Using VASP 6.6.1 at the PBEsol level, we obtain the density of states near the Fermi level, Fermi velocity, maximum zone-centre phonon frequency without LO shift and minimum optical phonon frequency for 13 crystals that contain platinum. The table below summarizes them.

| crystal | DOS within 0.2 eV of the Fermi level (states/eV per atom) | mean Fermi velocity (×10⁵ m/s) | max. phonon at Γ, no LO shift (cm⁻¹) | min. optical phonon at Γ (cm⁻¹) |
|---|---|---|---|---|
| LiZrPt2 (Heusler) | 0.474 | 7.508 | 377.14 | 94.38 |
| LiGaAuPt (F-43m) | 0.325 | 10.129 | 352.33 | 119.77 |
| LiGa2Pt (Heusler) | 0.225 | 10.743 | 350.27 | 136.00 |
| AlNiPt (I4mm) | 0.435 | 5.211 | 334.65 | 134.72 |
| TaAlPt2 (P4/mmm) | 0.649 | 4.576 | 312.80 | 85.11 |
| CoNiPt (P3m1) | 1.158 | 3.314 | 281.59 | 92.55 |
| TaAlCuPt (F-43m) | 0.493 | 4.682 | 256.87 | 109.59 |
| FeCo2Pt (P4/mmm) | 1.032 | 3.196 | 246.44 | 133.33 |
| ScPt3 (Cu3Au type) | 0.674 | 3.917 | 235.38 | 125.83 |
| Cu2PtRh (I-4m2) | 1.288 | 1.940 | 235.32 | 140.19 |
| MnNiPtGe (F-43m) | 0.614 | 4.561 | 220.24 | 68.44 |
| Zr2AgPt (P4/mmm) | 1.000 | 3.800 | 199.90 | 63.93 |
| TaPt (P4/nmm) | 0.474 | 5.162 | 181.06 | 114.13 |

On the whole, the Fermi velocity falls as the density of states near the Fermi level rises, although the trend admits exceptions. One exception concerns LiZrPt2 and AlNiPt: LiZrPt2 has the higher density of states near the Fermi level, 0.474 states/eV per atom compared with 0.435 states/eV per atom, but its Fermi velocity, 7.508 ×10⁵ m/s, is higher than the 5.211 ×10⁵ m/s of AlNiPt. The 3 crystals that contain lithium have a mean density of states near the Fermi level of 0.341 states/eV per atom, the others one of 0.782 states/eV per atom.